### Table of mean nearest-neighbour distance, effective electron mass, formation energy and effective hole mass for crystals that contain gallium

The table below gives the mean nearest-neighbour distance, effective electron mass, formation energy and effective hole mass of 19 crystals that contain gallium, as calculated with PBE+D4 in CP2K.

```
crystal	structure	mean nearest-neighbour distance (Å)	electron mass (mₑ)	formation energy (eV/atom)	hole mass (mₑ)
GaAs	zinc blende	2.4606	0.022	-0.31	0.059
Al2GaIn2Sb5	Cm	2.6951	0.029	-0.08	0.067
AlGa2SbAs2	I-4m2	2.5052	0.034	-0.25	0.076
AlGa2Sb2P	I-4m2	2.5346	0.180	-0.14	0.114
AlGa7As7P	Cm	2.4329	0.051	-0.33	0.119
Al3GaInSb5	Cm	2.6771	0.053	-0.09	0.123
GaInSe2	P6_3mc	2.5757	0.076	-0.50	0.129
Al4GaSb5	Imm2	2.6631	0.161	-0.10	0.154
AlGa2As2P	Imm2	2.4146	0.088	-0.39	0.169
AlGa2As2P	I-4m2	2.4122	0.083	-0.38	0.173
Al3GaSb2AsP	Pm	2.4696	0.167	-0.24	0.174
AlGaTeSe	P3m1	2.5281	0.110	-0.48	0.177
AlGa2In3P6	P31m	2.4086	0.122	-0.31	0.238
GaBP2	R3m	2.0642	0.317	-0.20	0.263
Al3Ga2InAs2P4	Cm	2.3917	0.197	-0.41	0.274
GaInS2	P-6m2	2.4456	0.146	-0.67	0.295
Al3Ga2InP6	Cm	2.3692	0.252	-0.46	0.351
AlGaAg2O4	Pc	1.9287	0.281	-1.56	2.936
Ga2SiO5	Pnma	1.7178	0.346	-2.19	3.619
```

A tendency can be seen for the effective electron mass to be larger where the effective hole mass is larger. This does not hold for AlGa2As2P (I-4m2) and AlGa2Sb2P. The effective hole mass of AlGa2As2P (I-4m2) is larger (0.173 mₑ against 0.114 mₑ), but its effective electron mass is smaller, at 0.083 mₑ against 0.180 mₑ. A further exception is found for AlGaTeSe and Al4GaSb5: AlGaTeSe has the larger effective hole mass (0.177 mₑ against 0.154 mₑ), yet its effective electron mass is smaller than that of Al4GaSb5 (0.110 mₑ against 0.161 mₑ).

It cannot be concluded from these calculations that all of the crystals can be made. Some of them have so far existed only on paper.